For 16 tin-doped crystals, the distance to the site's neighbours and maximum gap near the Fermi level were calculated with the unnamed plane-wave code at the PBEsol level. The results are given in the table.

```
crystal,crystal structure,defect,mean distance to neighbours (Å),max. gap near the Fermi level (eV)
GaAlAs2,R3m,"Sn-doped, cell of 28 atoms",2.632,0.65
LaAlO3,Imma,"Sn-doped, cell of 40 atoms",2.008,3.73
LiTa2AgO6,R3,"Sn-doped, cell of 40 atoms",2.060,2.43
MgZn3O4,Cm,"Sn-doped, cell of 48 atoms",2.180,0.71
Ga2TeSe2,I4_1md,"Sn-doped, cell of 40 atoms",2.790,0.62
CsMnSb,P4/nmm,"Sn-doped, cell of 24 atoms",2.720,0.39
CdTe,wurtzite,"Sn-doped, cell of 36 atoms",3.033,0.36
BeTe,zinc blende,"Sn-doped, cell of 54 atoms",2.482,0.99
AlGaInP3,C222_1,"Sn-doped, cell of 24 atoms",2.563,1.13
ScAl2InN4,I-4,"Sn-doped, cell of 32 atoms",2.134,2.05
CdSiP2,I-42d,"Sn-doped, cell of 32 atoms",2.646,0.39
AlGaIn2As2P2,Fmm2,"Sn-doped, cell of 32 atoms",2.620,0.36
LaGaO3,R-3c,"Sn-doped, cell of 40 atoms",2.104,3.19
MgZn4O5,C2/m,"Sn-doped, cell of 30 atoms",2.325,1.06
GaAlP2,P3m1,"Sn-doped, cell of 36 atoms",2.527,1.22
In2HgS4,I4_1/amd,"Sn-doped, cell of 28 atoms",2.638,0.24
```

Where the distance to the site's neighbours is larger, the maximum gap near the Fermi level is mostly smaller. Not every pair fits. For Sn-doped Ga2TeSe2 the distance to the site's neighbours is 2.790 Å and the maximum gap near the Fermi level is 0.62 eV. For Sn-doped AlGaIn2As2P2 they are 2.620 Å and 0.36 eV. The maximum gap near the Fermi level of Sn-doped Ga2TeSe2 is larger, although its distance to the site's neighbours is larger. Among the crystals listed, the maximum gap near the Fermi level is largest for Sn-doped LaAlO3, at 3.73 eV, and smallest for Sn-doped In2HgS4, at 0.24 eV.